This table collects calculated densities of states near the Fermi level for 13 crystals of space group C2/m. The calculations were carried out in GPAW 26.7.0 with revPBE. Before these calculations, the structures were relaxed using a different method, PBEsol. It should be said that the mean atomic mass is taken from the formula and is not an output of the calculations.

```
crystal     DOS within 0.2 eV of the Fermi level (states/eV per atom)  mean atomic mass (u)
FeNiB8                                                          0.480                    20
ZnFeB8                                                          0.250                    21
TiO                                                             0.386                    32
TiNbAl6                                                         0.327                    38
Al4Ni3                                                          0.498                    41
Li4NiPdAs4                                                      0.191                    49
NbAl6W                                                          0.413                    55
Na4NiPdAs4                                                      0.166                    56
Zn4Ni3                                                          0.522                    63
WMoSi4                                                          0.085                    65
Al4Pt3                                                          0.369                    99
CoCuAu2                                                         0.920                   129
Cd2Au3                                                          0.253                   163
```

The density of states near the Fermi level ranges from 0.085 states/eV per atom for WMoSi4 up to 0.920 states/eV per atom for CoCuAu2. Knowing the density of states near the Fermi level of a crystal in this table does not say much about its mean atomic mass. With nearly equal density of states near the Fermi level, 0.250 states/eV per atom for ZnFeB8 and 0.253 states/eV per atom for Cd2Au3, the two crystals still have a clearly different mean atomic mass, 21 u and 163 u.